### Elastic constant C33 and shear modulus across crystals of three elements

We calculated the elastic constant C33 and shear modulus of 20 crystals of three elements with MACE-MPA-0, using MACE 0.3.16, and collected the results in the table below.

```
crystal    structure  C33 (GPa)  shear modulus (GPa)
NbMoC         P4/nmm        411                130.3
Al2SbP         P-4m2        102                 34.5
Ni3Si2Ge        Pmm2        403                 63.2
Fe5Rh4Ir        P4/m        229                 56.8
SrAgO2        P4/mmm        121                 40.8
NbAl2Ir        I-4m2        249                 54.4
GaCuO2         P-6m2        201                 13.8
Ga4InP5          I-4        122                 40.6
ScTiO3           R3c        237                 63.9
Zr3Hf2O10     I4/mmm        536                 90.2
AlGa4As5         I-4         96                 33.8
MgTeO             R3         60                 10.8
TaVC2          P-3m1        612                165.6
YInO3            R32        181                 55.3
InBP2           P3m1        182                 23.4
CsAu3Se2       P-3m1          6                  3.1
CdCo2O3        I-4m2        151                 24.9
Co3Pt2W5      P4/mmm        552                133.8
HfTiC            R3m        215                 62.8
InCoCu      P6_3/mmc        238                 36.4
```

Ordering the crystals by rising shear modulus puts them roughly in order of rising elastic constant C33 too. SrAgO2 and GaCuO2 run the other way. The shear modulus of SrAgO2, at 40.8 GPa, is higher than the 13.8 GPa of GaCuO2, yet the elastic constant C33 of SrAgO2 is lower, at 121 GPa against 201 GPa.

The elastic constant C33 is highest for TaVC2 (612 GPa) and lowest for CsAu3Se2 (6 GPa). Averaged over the 3 crystals that contain carbon, the elastic constant C33 is 413 GPa. For the others it is 216 GPa.